### Net spin moment per atom, density of states near the Fermi level and mean nearest-neighbour distance of crystals of four elements

12 crystals of four elements. Columns: net spin moment per atom, density of states near the Fermi level and mean nearest-neighbour distance. Values calculated with PBE, run in the unnamed plane-wave code.

```
crystal     structure  net moment per atom (μB)  DOS within 0.2 eV of the Fermi level (states/eV per atom)  mean nearest-neighbour distance (Å)
CoAgSnSb       Pmn2_1                     0.164                                                       0.61                                 2.65
TiMnBiAs         P3m1                     0.874                                                       0.74                                 2.63
Co3NiPtSi5       P4mm                     0.164                                                       0.64                                 2.45
Mn2Co4HgGe       R-3m                     1.100                                                       0.76                                 2.44
NiSnPF         P4/mmm                     0.194                                                       1.08                                 2.24
Ba2VSbO6       P4/mmm                     0.139                                                       0.27                                 2.19
TiNbPb2O6      P4/mmm                     0.010                                                       0.25                                 2.16
FeCuTeO          P3m1                     1.010                                                       0.77                                 2.13
ZrTi3VN5         I4mm                     0.067                                                       0.52                                 2.09
AlFe6SbN2       Fm-3m                     1.080                                                       0.97                                 2.08
TiV3SnC3         P3m1                     0.239                                                       0.82                                 2.06
Al2RuBiO6          R3                     0.100                                                       0.45                                 1.95
```

Range of net spin moment per atom: from 0.010 μB for TiNbPb2O6 to 1.100 μB for Mn2Co4HgGe. Crystals with a higher density of states near the Fermi level mostly have a larger net spin moment per atom as well. NiSnPF vs Mn2Co4HgGe: the density of states near the Fermi level of NiSnPF is higher (1.08 states/eV per atom vs 0.76 states/eV per atom), its net spin moment per atom smaller (0.194 μB vs 1.100 μB). Contrary to the trend. One more deviation concerns ZrTi3VN5 and Ba2VSbO6. Of the two, ZrTi3VN5 has the higher density of states near the Fermi level, 0.52 states/eV per atom to 0.27 states/eV per atom. Its net spin moment per atom (0.067 μB) is nevertheless smaller than that of Ba2VSbO6 (0.139 μB). The results do not establish that all these crystals can be prepared. Several may exist only on paper.